## Data on crystals that contain sulfur: band gap and effective hole mass

The table below lists the band gap and effective hole mass of 11 crystals that contain sulfur, calculated with LDA in PySCF. Geometries come from an earlier relaxation with PBEsol. The column of mean atomic mass derives from the chemical formula rather than from the calculations.

```
crystal   structure  band gap (eV)  mean atomic mass (u)  hole mass (mₑ)
Ca4SO3        Pm-3m           2.68                  30.0           0.658
Ca4TeS3       Pm-3m           1.88                  48.0           0.372
ZnS        wurtzite           2.00                  48.7           0.409
Ca2TeS       P4/mmm           1.59                  60.0           0.321
Ca4S3O        Pm-3m           2.13                  34.1           0.627
Ca4Te3S       Pm-3m           1.50                  71.9           0.309
CaS       rock salt           2.16                  36.1           0.450
Cs2S3        Cmc2_1           1.15                  72.4           2.857
Au3AsS3         R3c           1.09                 108.9           0.766
Au6AsPS6         R3           1.28                 105.7           0.925
Cd2SeS          R3m           0.45                  84.0           0.151
```

There is a tendency for the mean atomic mass to be lower where the band gap is larger. This does not hold for ZnS and Ca4TeS3. The band gap of ZnS is larger (2.00 eV against 1.88 eV), while its mean atomic mass is higher (48.7 u against 48.0 u). Split by whether they contain calcium, the crystals give mean values of band gap of 1.99 eV for the 6 that do and 1.19 eV for those that do not.